Data set on point defects in crystals that contain indium: distance to the site's neighbours and change in volume per atom

In the table, 14 point defects in crystals that contain indium are listed together with their distance to the site's neighbours and change in volume per atom, obtained from PBE calculations performed in VASP.

| crystal | crystal structure | defect | mean distance to neighbours (Å) | change in volume (%) |
|---|---|---|---|---|
| In3Pd5 | Pbam | 16.7% Al | 2.86 | −2.43 |
| In3SbAs2 | I-4m2 | Si-doped, cell of 30 atoms | 2.62 | −1.80 |
| GaInAsP | Pmm2 | Zn-doped, cell of 32 atoms | 2.44 | −1.73 |
| Ga2InN3 | Cmc2_1 | 25% Si | 1.84 | −1.41 |
| InAg3 | P-6m2 | 8.33% Au | 3.02 | −0.37 |
| InAgS2 | I-42d | 25% Zn | 2.41 | −0.16 |
| GaIn2As3 | P3m1 | Si-doped, cell of 36 atoms | 2.46 | 0.15 |
| AlIn5N6 | P3m1 | O-doped, cell of 48 atoms | 2.23 | 0.54 |
| GaInSb2 | P3m1 | Sn-doped, cell of 36 atoms | 2.88 | 0.63 |
| Ga3InN4 | Pc | 6.25% C | 2.04 | 0.65 |
| In6AsP5 | Cm | S-doped, cell of 24 atoms | 2.68 | 1.56 |
| AlGa2InSb4 | Pm | 12.5% Te | 2.85 | 2.36 |
| AlIn5As6 | Cm | 16.7% Sn | 2.79 | 4.42 |
| InN | zinc blende | 12.5% S | 2.49 | 7.68 |

For the crystals listed here, the change in volume per atom and the distance to the site's neighbours appear to be unrelated. The changes in volume per atom range from −2.43 % for In3Pd5 with 16.7% Al to 7.68 % for InN with 12.5% S.